Computed mean nearest-neighbour distance and net spin moment per atom for films with (001) faces

This section records the mean nearest-neighbour distance and net spin moment per atom calculated for 15 films with (001) faces. All values came from PBEsol calculations carried out in the unnamed code.

<table>
<tr><th>crystal</th><th>crystal structure</th><th>film</th><th>mean nearest-neighbour distance (Å)</th><th>net moment per atom (μB)</th></tr>
<tr><td>V8Pd5Pt5(001)</td><td>–</td><td>7 Å, Pt at the surface</td><td>2.52</td><td>0.1</td></tr>
<tr><td>Sr2VO4(001)</td><td>–</td><td>13 Å, Sr at the surface</td><td>2.10</td><td>0.1</td></tr>
<tr><td>HfVSe4(001)</td><td>P2_1/c</td><td>11.9 Å</td><td>2.43</td><td>0.2</td></tr>
<tr><td>HfVO4(001)</td><td>P2_1</td><td>14.9 Å</td><td>1.96</td><td>0.2</td></tr>
<tr><td>AlCo(001)</td><td>–</td><td>12 Å, Al at the surface</td><td>2.44</td><td>0.2</td></tr>
<tr><td>SrCoGe2O6(001)</td><td>C2/c</td><td>7.9 Å</td><td>1.84</td><td>0.3</td></tr>
<tr><td>Ni4Pt3Ru2(001)</td><td>–</td><td>12 Å, Ru at the surface</td><td>2.54</td><td>0.4</td></tr>
<tr><td>CoCu(001)</td><td>P2/m</td><td>18.2 Å</td><td>2.41</td><td>0.8</td></tr>
<tr><td>Co2Ni2CuPt(001)</td><td>–</td><td>10 Å, Cu at the surface</td><td>2.48</td><td>0.9</td></tr>
<tr><td>GdNbO4(001)</td><td>I4_1/a</td><td>5.5 Å</td><td>1.92</td><td>1.2</td></tr>
<tr><td>Co3Ni2Pt(001)</td><td>–</td><td>10 Å, Co at the surface</td><td>2.46</td><td>1.2</td></tr>
<tr><td>Co6Ru(001)</td><td>C2/m</td><td>16.4 Å</td><td>2.42</td><td>1.2</td></tr>
<tr><td>Co3Rh(001)</td><td>–</td><td>14 Å, Rh at the surface</td><td>2.45</td><td>1.3</td></tr>
<tr><td>Mn2ZnS3(001)</td><td>Immm</td><td>16.0 Å</td><td>2.42</td><td>1.5</td></tr>
<tr><td>Mn4Fe9Co2(001)</td><td>–</td><td>13 Å, Co at the surface</td><td>2.37</td><td>1.8</td></tr>
</table>

Across these crystals, the mean nearest-neighbour distance varied without any evident pattern with respect to the net spin moment per atom. For the 4 crystals in the table that contain vanadium, the net spin moment per atom averaged 0.2 μB. The remaining crystals averaged 1.0 μB.